Each row holds one of 8 crystals that contain silicon. The columns give the mean nearest-neighbour distance, elastic constant C12 and Young's modulus, calculated with PET-OMAD-S in UPET.

\begin{tabular}{lrrr}
\hline
crystal & mean nearest-neighbour distance (Å) & C12 (GPa) & Young's modulus (GPa) \\
\hline
TaSiC2 (I-42d) & 1.9505 & 179 & 188 \\
Mg3ZnSi2O8 (R-3m) & 1.7847 & 132 & 245 \\
TaSiC2 (R3m) & 1.9582 & 112 & 232 \\
SiSb2 (Pa-3) & 2.7487 & 51 & 52 \\
SrSi2 (P4\_332) & 2.6611 & 45 & 79 \\
Si9Ge (I-4m2) & 2.3575 & 37 & 124 \\
SiPb3 (P-4m2) & 2.7867 & 25 & 29 \\
Li6WSiSe8 (P-42m) & 2.3952 & 3 & 8 \\
\hline
\end{tabular}

As a rule, a higher elastic constant C12 comes with a higher Young's modulus. The trend is clear but not strict. Against the trend, the Young's modulus of SiSb2 is lower than that of Si9Ge, at 52 GPa against 124 GPa. This holds although the elastic constant C12 of SiSb2 is higher, at 51 GPa against 37 GPa.